The following table gives the maximum atomic spin moment and density of states near the Fermi level for 6 point defects in crystals that contain platinum. These values come from PBEsol calculations carried out in GPAW. All structures used here were relaxed beforehand with PBE.

```
crystal    crystal structure                                            defect  max. spin moment of an atom (μB)  DOS within 0.4 eV of the Fermi level (states/eV per atom)
MnPtSb          half-Heusler                        Pb-doped, cell of 24 atoms                              3.78                                                       0.34
Al2CoPt               P4/mmm                                            25% Pd                              0.72                                                       0.45
FeCoNiPt                Pmmm     25% Au, −1% biaxial strain in the (001) plane                              2.86                                                       0.83
Fe3Ni3Pt2              P-4m2                                          16.7% Ga                              2.87                                                       0.91
Fe3Pt             Cu3Au type                                          16.7% Co                              2.69                                                       1.07
PdPt                  P4/mmm  25% Fe, −0.75% biaxial strain in the (001) plane                              3.29                                                       1.27
```

Of the crystals in the table, Pb-doped MnPtSb has the largest maximum atomic spin moment (3.78 μB) and Al2CoPt with 25% Pd the smallest maximum atomic spin moment (0.72 μB). The maximum atomic spin moment and the density of states near the Fermi level show no clear relation in this set.